# Band gaps of crystals that contain tin

Below are calculated band gaps for 13 crystals that contain tin. Method: PBE+rVV10L, program: VASP. The crystal structures were relaxed with r2SCAN beforehand. The mean atomic mass is simply taken from each formula and isn't part of the calculated results.

\begin{tabular}{lrrr}
\hline
crystal & structure & band gap (eV) & mean atomic mass (u) \\
\hline
Si14GeSn & Cm & 0.234 & 37 \\
Si7Sn & C2/m & 0.187 & 39 \\
TiCd2SnO6 & R3 & 2.189 & 49 \\
SrNb2SnO6 & P4/mmm & 0.000 & 49 \\
ZnSnO2 & R-3m & 0.000 & 54 \\
Sr2HfSnO6 & Fm-3m & 4.022 & 57 \\
Si3Ge4Sn & Cm & 0.000 & 62 \\
Si2GeSn & P3m1 & 0.000 & 62 \\
Hf2Sn2SeS7 & Cm & 0.273 & 75 \\
K2SnBr6 & Fm-3m & 1.186 & 75 \\
Ag2SnBr6 & Fm-3m & 0.665 & 90 \\
Cu2HgSnSe4 & I-42m & 0.000 & 95 \\
LuCuSn & P6\_3mc & 0.000 & 119 \\
\hline
\end{tabular}

There is no clear trend linking band gap to mean atomic mass among these crystals. Splitting the table: 4 crystals contain oxygen, and their mean band gap is 1.553 eV, against 0.283 eV for the remaining ones.